### Crystals that contain aluminium: shear modulus and mean nearest-neighbour distance

The table lists the shear modulus and mean nearest-neighbour distance of 14 crystals that contain aluminium, calculated with PET-OMAD-S in UPET. The calculations do not settle whether these crystals can be made, and some of them have never existed outside paper.

| crystal | structure | shear modulus (GPa) | mean nearest-neighbour distance (Å) |
|---|---|---|---|
| YSc2Al2N5 | R3m | 136.41 | 2.18 |
| Al2O3 | Fdd2 | 131.61 | 1.82 |
| YScAlN3 | P2/m | 130.58 | 2.18 |
| AlGa2P3 | P3m1 | 44.03 | 2.36 |
| Al2AsP | Ima2 | 38.68 | 2.39 |
| Al4As3P | Pmm2 | 37.19 | 2.42 |
| Sc2Ta2Al3GaSi4 | C2 | 36.57 | 2.66 |
| Al5SbAsP3 | Pm | 35.82 | 2.40 |
| AlGaIn4AsP5 | Cm | 32.80 | 2.47 |
| Al4GaIn3As8 | Amm2 | 30.05 | 2.49 |
| AlGa2In3As6 | Cm | 28.99 | 2.50 |
| Al3Ga6In2SbP12 | C2 | 26.74 | 2.38 |
| SrAl2Bi2 | P6_3/mmc | 23.31 | 2.83 |
| SrAl2Ag2 | I4/mmm | 22.18 | 2.78 |

The shear modulus mostly falls as the mean nearest-neighbour distance rises: a larger mean nearest-neighbour distance tends to mean a lower shear modulus. Compare Sc2Ta2Al3GaSi4 with Al3Ga6In2SbP12: mean nearest-neighbour distance 2.66 Å against 2.38 Å, shear modulus 36.57 GPa against 26.74 GPa. The mean nearest-neighbour distance of Sc2Ta2Al3GaSi4 is larger, and still its shear modulus is higher. The mean shear modulus is 101.19 GPa among the 3 crystals that contain scandium and 41.04 GPa among the rest.